## Crystals that contain aluminium: effective electron mass and band gap

The data set covers 6 crystals that contain aluminium. For each of them the table gives the effective electron mass and band gap, calculated with PW91 in GPAW 26.7.0. All structures come from an earlier relaxation with PBEsol, and I used them as they were. With PW91, calculated band gaps are usually below the measured ones.

| crystal | electron mass (mₑ) | band gap (eV) |
|---|---|---|
| Al2SiO5 (Pnnm) | 0.91 | 5.004 |
| AlCuO2 (P6_3/mmc) | 0.69 | 2.012 |
| ScAlCu2O4 (P-3m1) | 0.61 | 1.962 |
| Al2O3 (P3_121) | 0.41 | 3.721 |
| Al2CdTe2Se2 (Ama2) | 0.21 | 0.628 |
| AlGa2As2P (I-4m2) | 0.09 | 1.350 |

Crystals with a larger effective electron mass mostly have a larger band gap as well. Compare AlCuO2 with Al2O3. With 0.69 mₑ against 0.41 mₑ, AlCuO2 has a larger effective electron mass, yet its band gap of 2.012 eV is smaller than the 3.721 eV of Al2O3. The band gap is largest for Al2SiO5, at 5.004 eV, and smallest for Al2CdTe2Se2, at 0.628 eV.